Density and Debye temperature for crystals of space group I-4m2 that contain tellurium

We calculated the density and Debye temperature of 15 crystals of space group I-4m2 that contain tellurium with PET-OMat-S+D3(BJ), using UPET. The values are collected below.

| crystal | density (g/cm³) | elastic Debye temperature (K) |
|---|---|---|
| MgCd4TeS4 | 4.62 | 198.7 |
| Zn2HgTe2Se | 6.49 | 190.3 |
| Mg5TeSe4 | 3.45 | 221.7 |
| ZnCd2Te3 | 5.74 | 166.5 |
| Hg5TeSe4 | 7.84 | 139.8 |
| Cd2HgTe3 | 6.41 | 128.7 |
| Zn3TeSe2 | 5.45 | 242.3 |
| CdHg4Te5 | 7.35 | 140.6 |
| Zn5Te3Se2 | 5.56 | 230.6 |
| ZnHg2Te3 | 7.19 | 150.1 |
| Cd5TeSe4 | 5.60 | 169.5 |
| MgCd2Te3 | 5.13 | 151.1 |
| In2AgAsTe2 | 5.82 | 173.5 |
| Zn2CdTe2Se | 5.66 | 214.0 |
| MgZn2Te2Se | 4.88 | 213.9 |

Of all entries, Hg5TeSe4 reaches the highest density with 7.84 g/cm³, while Mg5TeSe4 stays at 3.45 g/cm³, the lowest value listed. The density and the Debye temperature tend to move in opposite directions: where the density is higher, the Debye temperature is usually lower.

Zn2HgTe2Se goes against this tendency. Its density is higher than that of MgCd2Te3 (6.49 g/cm³ against 5.13 g/cm³), yet its Debye temperature is higher (190.3 K against 151.1 K). A further case is Zn5Te3Se2 against MgCd4TeS4: density of 5.56 g/cm³ for Zn5Te3Se2 and 4.62 g/cm³ for MgCd4TeS4, so Zn5Te3Se2 has the higher density, whereas the Debye temperature of Zn5Te3Se2 is higher (230.6 K against 198.7 K).